Crystals that contain ruthenium: density, formation energy and mean nearest-neighbour distance

The table lists density, formation energy and mean nearest-neighbour distance for 15 crystals that contain ruthenium. All values were calculated with PBE in the unnamed plane-wave code.

```
crystal     structure  density (g/cm³)  formation energy (eV/atom)  mean nearest-neighbour distance (Å)
Ce2AlRuO6        I4/m            7.284                     -2.6079                                2.008
Ba2TiRuO6      P4/mmm            6.648                     -2.4309                                2.165
Ba2NbRuO6       Fm-3m            6.939                     -2.4127                                2.191
Ca2RuSnO6      P4/mmm            5.165                     -1.8307                                2.141
RuWO4            Cmmm            8.725                     -1.5041                                1.973
VIr2RuO8         Cmm2            8.666                     -1.2280                                1.947
CoRuO3            R3c            6.739                     -0.8125                                1.944
LuRuB4           Pbam            8.958                     -0.6304                                1.966
RuS2             Pnnm            5.878                     -0.5418                                2.297
NiIr2RuSi8       P2/m            7.106                     -0.4104                                2.399
Co2PdRuSi8       Pmm2            5.356                     -0.3609                                2.341
Pd2PtRuSi8       Pmm2            6.368                     -0.3195                                2.461
Ru3Mo        P6_3/mmc           11.645                     -0.0582                                2.694
MgRuBiP           R3m            6.865                     -0.0552                                2.563
Ru4SiGe         P-6m2           10.098                     -0.0205                                2.507
```

The mean nearest-neighbour distance is largest for Ru3Mo (2.694 Å) and smallest for CoRuO3 (1.944 Å). Sorted by formation energy, the crystals show a mostly rising mean nearest-neighbour distance. A crystal with a higher formation energy usually has a larger mean nearest-neighbour distance. CoRuO3 and Ba2TiRuO6 break the trend. The formation energy is higher for CoRuO3 (-0.8125 eV/atom) than for Ba2TiRuO6 (-2.4309 eV/atom). The mean nearest-neighbour distance is smaller for CoRuO3 (1.944 Å) than for Ba2TiRuO6 (2.165 Å). Some of these crystals exist only on paper. Calculations of this kind cannot tell which ones can be made.